**Formation energy and band gap of crystals that contain oxygen**

Calculations with r2SCAN in GPAW gave formation energy and band gap for 13 crystals that contain oxygen. The results are listed below. Unlike the other values, the mean atomic mass is fixed by the formula.

| crystal | structure | mean atomic mass (u) | formation energy (eV/atom) | band gap (eV) |
|---|---|---|---|---|
| Ba2SO | P4/mmm | 80.7 | -2.3428 | 1.9 |
| Zr3O | R-3c | 72.4 | -1.5398 | 0.0 |
| Ba2HgGeO5 | Pmm2 | 69.8 | -1.8252 | 0.0 |
| HfTi2Pb3O9 | Pmm2 | 69.3 | -2.5926 | 2.4 |
| Ba2TiPbO6 | Fm-3m | 62.6 | -2.6433 | 2.0 |
| SrCaHfPbO6 | F-43m | 60.9 | -2.6493 | 3.3 |
| VAg3O4 | I-42m | 54.8 | -1.2002 | 0.8 |
| Sr2RuS2O2 | Imm2 | 53.2 | -1.7390 | 0.0 |
| RuWO5 | Amm2 | 52.1 | -1.6987 | 0.0 |
| SrZrO3 | Pnma | 45.4 | -3.6046 | 4.3 |
| NaYCo4O8 | F-43m | 34.0 | -1.7690 | 1.8 |
| SrCaTi2O6 | P4mm | 31.9 | -3.3984 | 2.3 |
| CrSeO6 | P4/mmm | 28.4 | -0.5175 | 0.0 |

Compare Sr2RuS2O2 and NaYCo4O8. The formation energy is -1.7390 eV/atom and -1.7690 eV/atom, nearly equal. The band gap is 0.0 eV and 1.8 eV, clearly different. Where the formation energy is higher, the band gap is mostly smaller. VAg3O4 does not follow this. Its formation energy is higher than that of Ba2HgGeO5, -1.2002 eV/atom against -1.8252 eV/atom. Yet its band gap is larger: 0.8 eV against 0.0 eV. The crystals that contain strontium number 4. Their band gap is 2.5 eV on average, against 1.0 eV for the others.